For 10 films with (100) faces, the work function and mean nearest-neighbour distance given below were obtained from PBEsol calculations performed in GPAW 26.7.0.

| crystal | crystal structure | film | work function (eV) | mean nearest-neighbour distance (Å) |
|---|---|---|---|---|
| Ca2Sb(100) | I4/mmm | 9.4 Å | 2.9 | 3.1194 |
| NaAlGe(100) | P4/nmm | 8.3 Å | 3.3 | 2.7298 |
| NaGa3In(100) | – | 8 Å, In at the surface | 3.9 | 2.7146 |
| Ti2SiGe(100) | Pmn2_1 | 9.2 Å | 3.9 | 2.4903 |
| Ti3VSi2(100) | – | 10 Å, V at the surface | 4.0 | 2.3615 |
| WMo(100) | Cmmm | 9.4 Å | 4.1 | 2.6414 |
| ReMo4(100) | C2/m | 6.4 Å | 4.3 | 2.5757 |
| NiGe(100) | – | 8 Å, Ge at the surface | 4.7 | 2.3493 |
| PdSe2(100) | Pa-3 | 9.3 Å | 4.8 | 2.4524 |
| NbS2(100) | rutile | 9.0 Å | 5.5 | 2.3663 |

- For the majority of entries, a larger work function is accompanied by a smaller mean nearest-neighbour distance.
- Comparing WMo(100) with Ti2SiGe(100) gives a counterexample. The work function of WMo(100) (4.1 eV) exceeds that of Ti2SiGe(100) (3.9 eV), while the mean nearest-neighbour distance of WMo(100) (2.6414 Å) is larger than that of Ti2SiGe(100) (2.4903 Å).
- Likewise, ReMo4(100) has a larger work function than Ti3VSi2(100) (4.3 eV and 4.0 eV, respectively), while the mean nearest-neighbour distance of ReMo4(100) (2.5757 Å) is larger than that of Ti3VSi2(100) (2.3615 Å).
- The smallest mean nearest-neighbour distance in the table is that of NiGe(100) (2.3493 Å), and the largest mean nearest-neighbour distance is that of Ca2Sb(100) (3.1194 Å).